Calculated maximum atomic spin moment and band gap of crystals that contain gadolinium

Calculations with HSE06 in VASP gave the maximum atomic spin moment and band gap of 13 crystals that contain gadolinium, which are collected in the table below. Relaxation of the crystal structures had been carried out beforehand with PBE. Unlike the other columns, the mean atomic mass was taken from the formula rather than calculated.

| crystal | mean atomic mass (u) | max. spin moment of an atom (μB) | band gap (eV) |
|---|---|---|---|
| GdNiSb (half-Heusler) | 112.6 | 6.93 | 0.38 |
| LaGdPt2Bi2 (P-4m2) | 184.0 | 6.92 | 0.00 |
| GdPtBi (half-Heusler) | 187.1 | 6.92 | 0.00 |
| LaGdTeO2 (P3m1) | 91.2 | 6.86 | 1.76 |
| LaGdSeO2 (P3m1) | 81.4 | 6.86 | 3.35 |
| LaGdSO2 (P3m1) | 72.0 | 6.85 | 4.24 |
| Gd2SeO2 (P-3m1) | 85.1 | 6.85 | 3.15 |
| GdGaO3 (R-3c) | 55.0 | 6.85 | 5.26 |
| GdAlO3 (R-3c) | 46.4 | 6.85 | 6.43 |
| LaGdO3 (P3m1) | 68.8 | 6.85 | 5.53 |
| Gd2O3 (P-3m1) | 72.5 | 6.85 | 5.47 |
| GdVO4 (I4_1/amd) | 45.4 | 6.85 | 4.30 |
| GdLuO3 (P3m1) | 76.0 | 6.84 | 5.54 |

Along the series LaGdSO2 4.24 eV, LaGdSeO2 3.35 eV, LaGdTeO2 1.76 eV, where one element was exchanged for its heavier neighbour in the group, the band gap fell throughout. On the whole, where the band gap was larger, the maximum atomic spin moment was smaller. One exception was GdNiSb, whose band gap of 0.38 eV was larger than the 0.00 eV of LaGdPt2Bi2, while its maximum atomic spin moment, 6.93 μB, was larger than that of LaGdPt2Bi2, 6.92 μB. A mean band gap of 4.50 eV was found for the 10 crystals that contain oxygen, against 0.13 eV for the rest.